### Calculated density of states near the Fermi level and Fermi velocity for crystals that contain copper

Calculations with r2SCAN in the unnamed plane-wave code give the density of states near the Fermi level and Fermi velocity shown here. The set holds 21 crystals that contain copper. The calculations do not give the mean atomic mass. It follows directly from the formula.

```
crystal              DOS within 0.2 eV of the Fermi level (states/eV per atom)  mean atomic mass (u)  mean Fermi velocity (×10⁵ m/s)
Cu2O (antifluorite)                                                      1.328                    48                           1.080
TiCu (P3m1)                                                              0.842                    56                           2.078
TiTaCu2 (P-6m2)                                                          0.966                    89                           2.809
TiCuRhW (P4mm)                                                           0.689                   100                           2.844
NbCu2Pt (P4/mmm)                                                         1.076                   104                           3.428
Hf2CuPt (P4/mmm)                                                         0.715                   154                           3.783
TaAlCoCu (P4mm)                                                          0.575                    83                           3.793
TiNbCu2 (Pmmm)                                                           0.897                    67                           3.915
CoCuW2 (P4/mmm)                                                          0.904                   123                           4.048
Cu3Rh (Cmmm)                                                             0.683                    73                           4.052
NbCu2 (Immm)                                                             0.429                    73                           4.775
GaNiCu (P3m1)                                                            0.530                    64                           5.034
ScCu3 (I4/mmm)                                                           0.406                    59                           5.423
CuGeTeSe (P4/mmm)                                                        0.433                    86                           6.302
NbAlCuAg (P4mm)                                                          0.292                    73                           6.585
Zn2NiCu (Pmmm)                                                           0.377                    63                           6.980
ZnCuAgPt (Pmm2)                                                          0.277                   108                           9.161
AlCu3 (Pmmm)                                                             0.273                    54                          10.509
InCuAg2 (P-6m2)                                                          0.257                    99                          11.074
InCuSn (Amm2)                                                            0.318                    99                          11.524
Zn2CuAg (P4/mmm)                                                         0.234                    76                          12.558
```

Density of states near the Fermi level and Fermi velocity tend to move in opposite directions. Where the density of states near the Fermi level is higher, the Fermi velocity is mostly lower. CoCuW2 goes against this. Its density of states near the Fermi level is higher than that of TiCuRhW, 0.904 states/eV per atom against 0.689 states/eV per atom. Yet its Fermi velocity is higher: 4.048 ×10⁵ m/s against 2.844 ×10⁵ m/s. Of the crystals listed, 4 contain silver. On average their density of states near the Fermi level is 0.265 states/eV per atom, against 0.673 states/eV per atom for the rest.